## Computed maximum instantaneous d-shell moment and maximum lasting d-shell moment for a set of crystals that contain iron

The table lists the maximum instantaneous d-shell moment and maximum lasting d-shell moment of 9 crystals that contain iron, calculated with PBEsol+DMFT in w2dynamics. The geometries were taken from a prior relaxation with r2SCAN. The calculations assume a paramagnet at 600 K.

```
crystal             max. instantaneous moment of a d shell (μB)  max. lasting moment of a d shell (μB)
TiFeO3 (R-3)                                                3.8                                   3.81
Sr2YFeO6 (Fm-3m)                                            3.2                                   2.91
Fe2Ni4Pt3 (C2/m)                                            2.9                                   2.66
GaFeCo2 (Heusler)                                           2.8                                   2.60
Al2InFe3Co6 (Immm)                                          2.8                                   2.59
Fe2NiSn (F-43m)                                             2.7                                   2.52
Fe2CoSi (F-43m)                                             2.7                                   2.43
Fe5Ni4 (I4/mmm)                                             2.5                                   2.01
TiFe2Si (Heusler)                                           1.6                                   0.00
```

The maximum instantaneous d-shell moment ranges from 1.6 μB for TiFe2Si to 3.8 μB for TiFeO3. The table shows a broad positive relation between maximum lasting d-shell moment and maximum instantaneous d-shell moment: a larger maximum lasting d-shell moment usually accompanies a larger maximum instantaneous d-shell moment.